### Crystals that contain chromium and their calculated net spin moment per atom outside the frozen 4f shells and formation energy

For 10 crystals that contain chromium we calculated the net spin moment per atom outside the frozen 4f shells and formation energy with PBE, using VASP 6.6.1, and the results are collected in the table below.

```
crystal      structure  net moment per atom, without frozen 4f (μB)  formation energy (eV/atom)
DyCr2BP           Cmcm                                         0.00                       -0.51
SmCr4Cd8        I4/mmm                                         0.00                        0.18
TmZn8Cr4        I4/mmm                                         0.00                        0.10
Tm2Cr5Be2B2       C2/m                                         0.00                        0.09
Pr2Cr2Co15        C2/m                                         0.85                        0.02
Nd2CrB4           Ibam                                         0.36                        0.17
ErCr4Ga8        I4/mmm                                         0.00                       -0.15
TbCrSe3           Pnma                                         0.60                       -1.45
ErCr6Ge6        P6/mmm                                         0.00                       -0.19
PrCr2Al9        P6/mmm                                         0.00                       -0.10
```

Within this table, the formation energy and the net spin moment per atom outside the frozen 4f shells show no clear relation to each other. At one end of the range sits SmCr4Cd8, whose formation energy is 0.18 eV/atom, and at the other end sits TbCrSe3, with -1.45 eV/atom.